This table gathers calculated values of the band gap, ionisation energy, electron affinity and surface energy for 12 films that contain indium. All of them come from LDA calculations run in Quantum ESPRESSO.

```
crystal,crystal structure,film,band gap (eV),ionisation energy (eV),electron affinity (eV),surface energy (J/m²)
InHO2(100),Pmn2_1,6.5 Å,1.88,7.0,5.1,1.36
GaInO3(0001),R-3,18.6 Å,1.85,6.5,4.6,1.38
Al2GaInO6(10-10),P-3m1,8.2 Å,1.73,6.3,4.6,1.33
Al2Ga2InAs5(010),Imm2,4.0 Å,1.36,5.4,4.1,0.67
GaIn2P3(100),Imm2,8.0 Å,1.16,5.4,4.3,0.81
In5SbAs2P2(100),I-4m2,4.3 Å,1.03,5.0,3.9,0.55
InP(110),zinc blende,12.4 Å,1.02,5.3,4.3,0.79
AlInSbAs(11-20),P3m1,8.5 Å,0.98,5.1,4.2,0.45
GaInN2(11-20),P3m1,10.0 Å,0.77,5.6,4.9,1.55
AlIn2As2P(010),Cm,6.2 Å,0.38,5.4,5.0,0.81
GaIn2AsP2(010),Imm2,6.1 Å,0.31,5.1,4.8,0.87
GaInAsN(11-20),R3m,7.1 Å,0.21,4.8,4.5,0.08
```

The two properties tend to move together: where the surface energy is higher, the ionisation energy is usually higher too. A counterexample appears with GaIn2AsP2(010) and Al2Ga2InAs5(010): with 0.87 J/m² against 0.67 J/m², GaIn2AsP2(010) has the higher surface energy, and still its ionisation energy is lower, at 5.1 eV compared with 5.4 eV.